Here are 7 crystals that contain palladium. For each one we give the Fermi velocity, net spin moment per atom and density of states near the Fermi level, calculated with MS2 in VASP. The crystal structures were relaxed beforehand with a different method, PBEsol.

```
crystal   structure  mean Fermi velocity (×10⁵ m/s)  net moment per atom (μB)  DOS within 0.2 eV of the Fermi level (states/eV per atom)
LiMnPd2     Heusler                            7.98                     1.144                                                      0.247
FeNiPdRh       Pmmm                            4.61                     1.284                                                      0.501
MnPd2Sb     Heusler                            6.11                     1.106                                                      0.369
MnPd2As     Heusler                            5.90                     1.087                                                      0.378
FeNiPdPt       Pmmm                            3.78                     1.247                                                      0.674
FeCoNiPd       Pmmm                            5.88                     1.453                                                      0.344
FePd      CsCl type                            3.63                     1.725                                                      0.947
```

Of all crystals here, FePd has the largest net spin moment per atom: 1.725 μB. MnPd2As has the smallest net spin moment per atom: 1.087 μB. In most cases a higher Fermi velocity goes with a smaller net spin moment per atom. LiMnPd2 and MnPd2As break the pattern. LiMnPd2 has the higher Fermi velocity, at 7.98 ×10⁵ m/s against 5.90 ×10⁵ m/s. Its net spin moment per atom, 1.144 μB, is larger than the 1.087 μB of MnPd2As. Compare FeCoNiPd with FeNiPdPt as well. For FeCoNiPd, the Fermi velocity is higher: 5.88 ×10⁵ m/s against 3.78 ×10⁵ m/s. The net spin moment per atom of FeCoNiPd is larger all the same, with 1.453 μB against 1.247 μB.